**Values of minimum optical phonon frequency and Poisson's ratio across crystals of space group P4/nmm**

What follows are 7 crystals of space group P4/nmm with their minimum optical phonon frequency and Poisson's ratio. Every value comes from our own EAM calculations in LAMMPS 22 Jul 2025.

| crystal | min. optical phonon at Γ (cm⁻¹) | Poisson's ratio |
|---|---|---|
| CoCu | 128 | 0.32 |
| NiPd | 105 | 0.35 |
| TiCuW | 100 | 0.29 |
| CoAg | 94 | 0.35 |
| TiTaCu | 88 | 0.33 |
| CoNiPt | 64 | 0.37 |
| Cu2Ag3 | 41 | 0.38 |

The minimum optical phonon frequency ranges from 41 cm⁻¹ for Cu2Ag3 up to 128 cm⁻¹ for CoCu. Crystals with a higher minimum optical phonon frequency tend to have a lower Poisson's ratio, though this is a tendency and not a strict rule. Take NiPd (minimum optical phonon frequency 105 cm⁻¹, Poisson's ratio 0.35) and TiTaCu (minimum optical phonon frequency 88 cm⁻¹, Poisson's ratio 0.33). The first has the higher minimum optical phonon frequency, but its Poisson's ratio is higher, which goes against the trend.